The work function and mean nearest-neighbour distance reported here for 13 films that contain tin are calculated values. I obtained them with PBEsol, as implemented in Quantum ESPRESSO 7.5, and list them in the table.

```
crystal            crystal structure                    film  work function (eV)  mean nearest-neighbour distance (Å)
RbSn3(0001)                        –  8 Å, Rb at the surface                 2.3                                 3.13
Cu2AgAuSn2(100)                 I4mm                   8.2 Å                 4.4                                 2.62
SnSe(110)                  rock salt                  10.5 Å                 4.2                                 2.86
KSnAs(10-10)                  P6_3mc                  14.2 Å                 3.5                                 2.87
CdNiSn2(10-10)                 P-3m1                  11.0 Å                 4.3                                 2.60
ZrPdSn(110)             half-Heusler                   8.9 Å                 4.0                                 2.66
Ti3Sn(001)                      Cmcm                   9.4 Å                 4.4                                 2.75
Nb2CoCuSn2(11-20)               P3m1                   6.5 Å                 4.5                                 2.56
SnAs(001)                  rock salt                   8.6 Å                 4.4                                 2.80
Cu2PdSn(010)                  P2_1/m                   4.4 Å                 4.6                                 2.59
YSn3(111)                 Cu3Au type                   8.0 Å                 3.9                                 3.19
Ni2AuSn(110)                 Heusler                   6.5 Å                 4.9                                 2.59
SnP(110)                        I4mm                  13.5 Å                 4.3                                 2.62
```

I find the largest work function for Ni2AuSn(110) (4.9 eV) and the smallest work function for RbSn3(0001) (2.3 eV). Crystals with a larger mean nearest-neighbour distance tend to have a smaller work function, although the trend is not strict. An exception is Ti3Sn(001): its mean nearest-neighbour distance of 2.75 Å is larger than that of CdNiSn2(10-10) (2.60 Å), but its work function is larger, 4.4 eV compared with 4.3 eV.